Films with (010) faces: calculated density of states near the Fermi level and work function

The table lists the density of states near the Fermi level and work function of 10 films with (010) faces, calculated at the PBEsol level with SIESTA. Prior to these calculations, all structures had been relaxed using PBE.

| crystal | crystal structure | film | DOS within 0.2 eV of the Fermi level (states/eV per atom) | work function (eV) |
|---|---|---|---|---|
| NiPtGe2(010) | Pmc2_1 | 18.2 Å | 0.4 | 4.7 |
| TaNbAsP(010) | Imm2 | 6.8 Å | 0.6 | 4.5 |
| NbW2Mo3(010) | Amm2 | 6.8 Å | 0.9 | 4.5 |
| WMoSi4(010) | Cmmm | 11.8 Å | 0.4 | 4.4 |
| MoGe2(010) | Pnma | 7.0 Å | 0.5 | 4.4 |
| NbPt2(010) | Immm | 8.0 Å | 0.8 | 4.4 |
| TiNbAl6(010) | C2/m | 9.6 Å | 0.6 | 4.1 |
| TiTa(010) | Cmmm | 4.6 Å | 1.9 | 4.1 |
| HfTiN(010) | Cmmm | 3.8 Å | 1.0 | 3.3 |
| Hf3CN2(010) | Immm | 4.6 Å | 0.3 | 2.1 |

Within this table, no clear relation between the density of states near the Fermi level and the work function is apparent. The work function ranges from 2.1 eV for Hf3CN2(010) to 4.7 eV for NiPtGe2(010).